This entry collects density of states near the Fermi level and maximum shift of a host atom of 12 point defects in crystals that contain silicon. We calculated everything with PBEsol, using the unnamed code.

| crystal | crystal structure | defect | DOS within 0.4 eV of the Fermi level (states/eV per atom) | max. shift of a host atom (Å) |
|---|---|---|---|---|
| MoSiC2 | P3m1 | Mo vacancy (site 2 of 2), cell of 31 atoms | 0.4 | 0.13 |
| Si4GeC | P3m1 | F interstitial, cell of 25 atoms | 0.2 | 1.01 |
| Si5C | I-4m2 | Si vacancy (site 2 of 3), cell of 53 atoms | 0.1 | 0.48 |
| NbPt2Si3 | Pmc2_1 | Si vacancy (next to 4 Nb and 2 Pt), cell of 23 atoms | 0.4 | 0.17 |
| HfTiIr2Si4 | Pm | Si vacancy (site 3 of 4), cell of 31 atoms | 0.5 | 0.68 |
| Si2GeC | P-4m2 | Li interstitial, cell of 33 atoms | 0.2 | 0.08 |
| Nb10Si6C | P-31m | Si vacancy, cell of 33 atoms | 0.5 | 0.10 |
| SiSn | Ama2 | H interstitial, cell of 49 atoms | 0.4 | 0.35 |
| TaSi2 | P6_222 | O interstitial, cell of 28 atoms | 0.3 | 0.19 |
| Ti4Si5Ge3 | C2 | Ti vacancy (site 2 of 3), cell of 35 atoms | 0.4 | 0.18 |
| Co3NiSi8 | Cmmm | Ni-on-Si antisite (next to 2 Co and 2 Ni), cell of 24 atoms | 0.4 | 0.04 |
| ZrCo2Si2 | I4/mmm | Co vacancy, cell of 24 atoms | 0.6 | 0.25 |

The maximum shift of a host atom of the F interstitial in Si4GeC is largest in the table at 1.01 Å, while that of the Ni-on-Si antisite in Co3NiSi8 is smallest at 0.04 Å. We see no clear connection between density of states near the Fermi level and maximum shift of a host atom for these crystals.